My calculations with PBE+D3(BJ) in GPAW gave the band gaps of the 11 crystals of three elements shown in the table. All structures were taken from an earlier relaxation with PBEsol. The column with the mean atomic mass only depends on the formula, so it is not a calculated result.

```
crystal,structure,mean atomic mass (u),band gap (eV)
Ca2NCl,P-3m1,32,2.2
Mg6SO5,P2/m,21,2.1
Ga3InO6,Cm,42,1.9
MgPbS2,Pmmn,74,1.1
NaSbTe2,R-3m,100,0.7
Sr3InN3,P6_3/m,60,0.4
LiSbS2,C2/c,48,0.0
ZnSnSb2,P-4m2,107,0.0
GaSb2P3,Imm2,68,0.0
In3Ag6Au5,P3m1,141,0.0
Ag2Au7Sn3,P3m1,163,0.0
```

If I only take the 4 crystals that contain antimony, the mean band gap is 0.2 eV. The other crystals give a mean of 1.1 eV. There is a rough trend in the table. The crystals with a higher mean atomic mass usually have a smaller band gap. An example that breaks the pattern is NaSbTe2 compared with LiSbS2. Its mean atomic mass (100 u) is higher than that of LiSbS2 (48 u), and still its band gap (0.7 eV) is larger than the 0.0 eV of LiSbS2. MgPbS2 and Sr3InN3 also do not follow the pattern. With 74 u, MgPbS2 has the higher mean atomic mass of the two (Sr3InN3 has 60 u), but its band gap is larger: 1.1 eV for MgPbS2 and 0.4 eV for Sr3InN3.